**Data for crystals that contain lithium: band gap and Poisson's ratio**

This table contains calculated band gap and Poisson's ratio for 6 crystals that contain lithium. Method: PBE. Code: CP2K 2026.2.

| crystal | structure | band gap (eV) | Poisson's ratio |
|---|---|---|---|
| Li3P | P6/mmm | 1.10 | 0.27 |
| Li2NbAgS4 | P-42m | 2.14 | 0.26 |
| Li3Ag | I4/mmm | 0.00 | 0.32 |
| LiPb | CsCl type | 0.00 | 0.33 |
| Li3As | P6/mmm | 1.02 | 0.28 |
| LiIn2Ir | Heusler | 0.00 | 0.34 |

LiIn2Ir has the highest Poisson's ratio in the table, 0.34. The lowest is that of Li2NbAgS4, 0.26. Crystals with a larger band gap tend to have a lower Poisson's ratio.